Listed here are maximum zone-centre phonon frequency without LO shift, mean nearest-neighbour distance and band gap for 16 crystals that contain magnesium. The values were obtained from calculations with PBEsol in Quantum ESPRESSO.

| crystal | max. phonon at Γ, no LO shift (cm⁻¹) | mean nearest-neighbour distance (Å) | band gap (eV) |
|---|---|---|---|
| CsMgF3 (cubic perovskite) | 308.84 | 2.26 | 6.888 |
| Li2MgC2O6 (R-3) | 1433.61 | 1.49 | 4.500 |
| MgC2 (C2/c) | 1900.52 | 1.60 | 2.806 |
| MgP2O6 (P4_2/mnm) | 978.95 | 1.73 | 2.684 |
| MgSe (P4_2/mnm) | 309.51 | 2.55 | 2.498 |
| La2MgS4 (spinel) | 294.06 | 2.63 | 1.545 |
| Mg2ZnCdS4 (C2/m) | 305.98 | 2.57 | 1.219 |
| MgPbS2 (Pmmn) | 272.07 | 2.66 | 1.053 |
| MgTe2 (Pa-3) | 227.28 | 2.83 | 0.930 |
| Mg2HgTe2Se (I-4m2) | 271.84 | 2.70 | 0.722 |
| MgCdTeS (P3m1) | 342.93 | 2.55 | 0.556 |
| MgHgO2 (P3m1) | 566.18 | 2.03 | 0.000 |
| MgZnNF (P-6m2) | 429.58 | 2.03 | 0.000 |
| MgNi3C (Pm-3m) | 600.79 | 2.04 | 0.000 |
| MgCuSb (half-Heusler) | 219.98 | 2.67 | 0.000 |
| MgCu (CsCl type) | 246.43 | 2.69 | 0.000 |

Where the maximum zone-centre phonon frequency without LO shift is higher, the mean nearest-neighbour distance is usually smaller. One exception is given by Mg2HgTe2Se and MgCuSb, with values of maximum zone-centre phonon frequency without LO shift of 271.84 cm⁻¹ and 219.98 cm⁻¹ and values of mean nearest-neighbour distance of 2.70 Å and 2.67 Å. Here the crystal with the higher maximum zone-centre phonon frequency without LO shift, Mg2HgTe2Se, has the larger mean nearest-neighbour distance. The mean nearest-neighbour distance is largest for MgTe2 and smallest for Li2MgC2O6, with values of 2.83 Å and 1.49 Å respectively. Calculations with PBEsol usually give band gaps smaller than measured ones.